### Films that contain sulfur: band gap, mean nearest-neighbour distance and ionisation energy

Below are the band gap, mean nearest-neighbour distance and ionisation energy of 18 films that contain sulfur. All values were calculated at the PBEsol level with the unnamed code.

| crystal | crystal structure | film | band gap (eV) | mean nearest-neighbour distance (Å) | ionisation energy (eV) |
|---|---|---|---|---|---|
| Be3CdSeS3(11-20) | R3m | 9.0 Å | 1.67 | 2.14 | 5.4 |
| MgZn4SeS4(11-20) | R3m | 3.9 Å | 2.67 | 2.26 | 6.0 |
| ZnS(11-20) | P6_3mc | 7.6 Å | 2.65 | 2.26 | 6.2 |
| SrCu2SiS4(100) | I-42m | 12.3 Å | 1.55 | 2.27 | 4.8 |
| SrS3(010) | Aea2 | 16.1 Å | 1.15 | 2.30 | 5.0 |
| Mg2Zn3S5(11-20) | R3m | 5.8 Å | 2.81 | 2.30 | 6.1 |
| Mg2Zn2SeS3(11-20) | P3m1 | 7.9 Å | 2.59 | 2.33 | 6.0 |
| GaInS2(100) | Pmn2_1 | 7.5 Å | 1.39 | 2.33 | 5.9 |
| Mg2InCuS4(100) | I-42m | 14.0 Å | 1.06 | 2.36 | 5.0 |
| Mg2CdSeS2(100) | Cmc2_1 | 12.3 Å | 2.52 | 2.44 | 6.2 |
| CdS(10-10) | wurtzite | 7.1 Å | 1.59 | 2.45 | 5.9 |
| In3BiS6(010) | P2_1/m | 7.7 Å | 1.32 | 2.48 | 6.1 |
| Ge3TeSeS(11-20) | P3m1 | 9.9 Å | 0.54 | 2.51 | 4.7 |
| Sc2TeS2(010) | Immm | 5.1 Å | 1.61 | 2.52 | 5.6 |
| Sn3TeSe3S2(110) | – | 8 Å, Te at the surface | 0.39 | 2.59 | 5.4 |
| Mg2SnS3(010) | Immm | 13.7 Å | 1.04 | 2.62 | 4.3 |
| PbSbS2Br(100) | C2/m | 20.5 Å | 0.72 | 2.67 | 5.0 |
| Pb2SeS(110) | P4mm | 9.2 Å | 0.72 | 2.82 | 4.5 |

Be3CdSeS3(11-20) shows the smallest mean nearest-neighbour distance (2.14 Å), and Pb2SeS(110) the largest (2.82 Å). There is a general tendency for the band gap to be smaller in crystals whose mean nearest-neighbour distance is larger, with some departures. An exception is Sc2TeS2(010): its mean nearest-neighbour distance (2.52 Å) is larger than that of SrS3(010) (2.30 Å), yet its band gap (1.61 eV) is larger than that of SrS3(010) (1.15 eV). ZnS(11-20) and SrCu2SiS4(100) have nearly the same mean nearest-neighbour distance (2.26 Å and 2.27 Å), but clearly different band gaps (2.65 eV and 1.55 eV).